**Table of shear modulus and density for crystals of three elements**

For 9 crystals of three elements I calculated the shear modulus and density with PBEsol, using VASP. The results are in the table below.

| crystal | shear modulus (GPa) | density (g/cm³) |
|---|---|---|
| CdAg2S2 (P-3m1) | 11.4 | 6.8 |
| ZnIn2Se4 (P-42m) | 20.4 | 5.5 |
| In5Sb3P2 (R3m) | 22.4 | 5.4 |
| Li2HCl (P4/mmm) | 27.0 | 1.6 |
| AlGa3Ir4 (Im-3m) | 64.0 | 15.2 |
| Mn2NiPt (P4/mmm) | 72.6 | 11.6 |
| RbAsO3 (cubic perovskite) | 115.3 | 5.9 |
| Al3NiRu2 (P-3m1) | 119.3 | 7.5 |
| B2PN (Pmc2_1) | 217.4 | 3.2 |

Of all entries, B2PN has the highest shear modulus, at 217.4 GPa, and CdAg2S2 has the lowest, at 11.4 GPa. Knowing the density of a crystal here tells you little about its shear modulus.